Table of volume per atom and band gap for crystals of space group C2/m that contain phosphorus

In this exercise we work with 7 crystals of space group C2/m that contain phosphorus, whose volume per atom and band gap were computed at the PBE+D3(BJ) level in VASP.

| crystal | volume per atom (Å³) | band gap (eV) |
|---|---|---|
| LiPH2O2 | 12.00 | 5.2 |
| PSeS | 20.72 | 0.4 |
| AgPH2O2 | 13.22 | 2.1 |
| P2TeO8 | 12.78 | 1.0 |
| AsP2 | 15.84 | 0.0 |
| Mg6SbAsP2 | 22.86 | 0.0 |
| P2S3 | 18.67 | 0.0 |

Band gap and volume per atom tend to move in opposite directions here, a larger band gap mostly coming with a smaller volume per atom. Compare PSeS with AsP2. With 0.4 eV against 0.0 eV, PSeS has the larger band gap, and still its volume per atom is larger: 20.72 Å³ against 15.84 Å³. Reading down the column, Mg6SbAsP2 has the largest volume per atom, 22.86 Å³, and LiPH2O2 the smallest, 12.00 Å³. Averaged over the 3 crystals that contain oxygen, the volume per atom comes to 12.67 Å³, compared with 19.52 Å³ for the rest.

Measured band gaps are usually larger than those calculated with PBE+D3(BJ).